This section turns to 19 crystals of space group P-43m, whose band gaps were computed with WC as implemented in FLEUR and are listed in the table that follows. The calculations start from crystal structures that had already been relaxed with PBE. The mean atomic mass listed in the table is not a result of the calculations but follows directly from the chemical formula.

```
crystal     band gap (eV)  mean atomic mass (u)
Li4Zn4AsP3           0.94                 38.09
Cd4Te3Se             0.34                113.93
ZnCd3S4              1.04                 66.36
In4AsN3              0.00                 72.03
SiGe4C3              0.00                 44.33
K4SnS4               1.76                 44.82
Al4AsP3              1.18                 34.47
NaLi7O4              4.33                 11.30
SiGe7                0.00                 67.06
In4SbP3              0.00                 84.25
ZnCd3Te4             0.53                114.13
In4Sb3P              0.00                106.94
SiSn3C4              1.56                 54.03
NaLi4Ag3S4           0.93                 41.88
Ga3InSb4             0.00                101.38
AlIn3Sb4             0.00                107.31
Ga3AlN4              2.09                 36.52
NaLi4Tl3S4           0.88                 66.01
Li4Zn4As3P           0.62                 45.42
```

In most cases, a crystal whose band gap is larger than that of another has the lower mean atomic mass of the two, though some pairs depart from this pattern. ZnCd3S4 runs against this tendency: its band gap of 1.04 eV is larger than that of SiGe4C3 (0.00 eV), yet its mean atomic mass, 66.36 u, is higher than the 44.33 u found for SiGe4C3.

Likewise, ZnCd3Te4 has a larger band gap than In4AsN3, with 0.53 eV as opposed to 0.00 eV, but its mean atomic mass is higher: 114.13 u for ZnCd3Te4 and 72.03 u for In4AsN3. The mean band gap is 2.05 eV among the 3 crystals that contain sodium and 0.63 eV among those that do not.